The table below gathers 14 crystals that contain sodium and gives their elastic constant C13, Young's modulus and Debye temperature, all calculated with PBE in VASP.

```json
[
  {"crystal": "NaCu3SO", "structure": "R3m", "C13 (GPa)": 32.07, "Young's modulus (GPa)": 13, "elastic Debye temperature (K)": 140},
  {"crystal": "Na3ICl2", "structure": "P-3m1", "C13 (GPa)": 13.49, "Young's modulus (GPa)": 30, "elastic Debye temperature (K)": 228},
  {"crystal": "Na2HCl", "structure": "R-3m", "C13 (GPa)": 11.51, "Young's modulus (GPa)": 31, "elastic Debye temperature (K)": 326},
  {"crystal": "Na3As", "structure": "P6_3/mmc", "C13 (GPa)": 5.72, "Young's modulus (GPa)": 34, "elastic Debye temperature (K)": 269},
  {"crystal": "NaLiTe", "structure": "P4/nmm", "C13 (GPa)": 15.22, "Young's modulus (GPa)": 36, "elastic Debye temperature (K)": 229},
  {"crystal": "NaLaAsI", "structure": "P4/mmm", "C13 (GPa)": 10.91, "Young's modulus (GPa)": 56, "elastic Debye temperature (K)": 225},
  {"crystal": "NaLaPI", "structure": "P4/mmm", "C13 (GPa)": 10.97, "Young's modulus (GPa)": 59, "elastic Debye temperature (K)": 246},
  {"crystal": "NaLaSO", "structure": "P4/nmm", "C13 (GPa)": 32.94, "Young's modulus (GPa)": 66, "elastic Debye temperature (K)": 296},
  {"crystal": "NaBeAs", "structure": "P6_3/mmc", "C13 (GPa)": 8.94, "Young's modulus (GPa)": 79, "elastic Debye temperature (K)": 401},
  {"crystal": "NaTiAgWO6", "structure": "R3", "C13 (GPa)": 68.15, "Young's modulus (GPa)": 80, "elastic Debye temperature (K)": 313},
  {"crystal": "BaNa2MgN2O8", "structure": "P-3", "C13 (GPa)": 38.73, "Young's modulus (GPa)": 98, "elastic Debye temperature (K)": 475},
  {"crystal": "NaLiTa2O4", "structure": "P-3m1", "C13 (GPa)": 47.53, "Young's modulus (GPa)": 256, "elastic Debye temperature (K)": 511},
  {"crystal": "Na2TaNbO6", "structure": "P4/mmm", "C13 (GPa)": 71.24, "Young's modulus (GPa)": 272, "elastic Debye temperature (K)": 631},
  {"crystal": "NaLiV2O4", "structure": "P-3m1", "C13 (GPa)": 44.21, "Young's modulus (GPa)": 275, "elastic Debye temperature (K)": 792}
]
```

In most cases, the crystals with the higher Young's modulus are also the ones with the higher Debye temperature. The trend does not always hold. NaLaPI has a higher Young's modulus than Na2HCl (59 GPa against 31 GPa), yet its Debye temperature is lower: 246 K compared with 326 K. Likewise, the Young's modulus of NaLaAsI is higher than that of Na3As, 56 GPa against 34 GPa, and still its Debye temperature is lower, with 225 K for NaLaAsI compared with 269 K for Na3As. Taken as a group, the 3 crystals that contain lithium reach an average Young's modulus of 189 GPa, whereas the rest average 74 GPa.